### Table of substitution energy, maximum gap near the Fermi level and change in volume per atom for niobium-doped crystals

The following table holds the substitution energy, maximum gap near the Fermi level and change in volume per atom of 11 niobium-doped crystals. Each value was obtained from an r2SCAN calculation in the unnamed plane-wave code.

```
crystal	crystal structure	defect	substitution energy (eV)	max. gap near the Fermi level (eV)	change in volume (%)
Ba4Ta2O9	P6_3/m	Nb-doped, cell of 30 atoms	0.6	4.38	0.00
LaVO4	P2_1/c	Nb-doped, cell of 24 atoms	-0.2	3.91	1.71
Hf3TiO8	P-43m	Nb-doped, cell of 48 atoms	2.4	3.61	0.54
Ba2TiSnO6	Fm-3m	Nb-doped, cell of 40 atoms	2.1	3.59	1.62
Zr3HfO8	I-42m	Nb-doped, cell of 48 atoms	3.3	3.36	-0.27
Y2O3	C2/m	Nb-doped, cell of 30 atoms	4.6	3.11	-1.47
GeO2	Pbcn	Nb-doped, cell of 24 atoms	-1.9	2.99	4.20
AlN	wurtzite	Nb-doped, cell of 48 atoms	4.0	2.98	1.53
Si3GeO8	Cmmm	Nb-doped, cell of 48 atoms	-1.1	2.20	1.99
ScV2AgO7	C2	Nb-doped, cell of 33 atoms	-0.7	2.15	1.35
W3MoO12	P4	Nb-doped, cell of 32 atoms	0.4	0.37	4.74
```

The substitution energy is highest for Nb-doped Y2O3 (4.6 eV). It is lowest for Nb-doped GeO2 (-1.9 eV). As a rule, a higher substitution energy goes with a smaller change in volume per atom, though the rule need not hold for every pair. Nb-doped AlN and Nb-doped Ba4Ta2O9 form an exception. The substitution energy of Nb-doped AlN (4.0 eV) is higher than that of Nb-doped Ba4Ta2O9 (0.6 eV). Even so, the change in volume per atom of Nb-doped AlN (1.53 %) is larger than that of Nb-doped Ba4Ta2O9 (0.00 %). Only neutral defects are treated. The pure elements serve as the source and sink for the atoms exchanged.